The table holds the volume per atom and effective electron mass of 7 crystals that contain rubidium. All values are my own calculations with r2SCAN, run in GPAW.

```
crystal    structure  volume per atom (Å³)  electron mass (mₑ)
RbI        rock salt                 50.69                0.35
CsRbSe        P4/nmm                 46.73                0.34
Rb3NaH4         Pmmm                 23.74                0.50
RbN3          P4/mmm                 19.39                0.64
Rb2GeF6        Fm-3m                 16.94                0.64
Rb2SiF6        Fm-3m                 16.60                0.53
Rb2NbSbO6      Fm-3m                 12.97                0.34
```

As far as I can tell, the volume per atom and the effective electron mass vary independently in this table.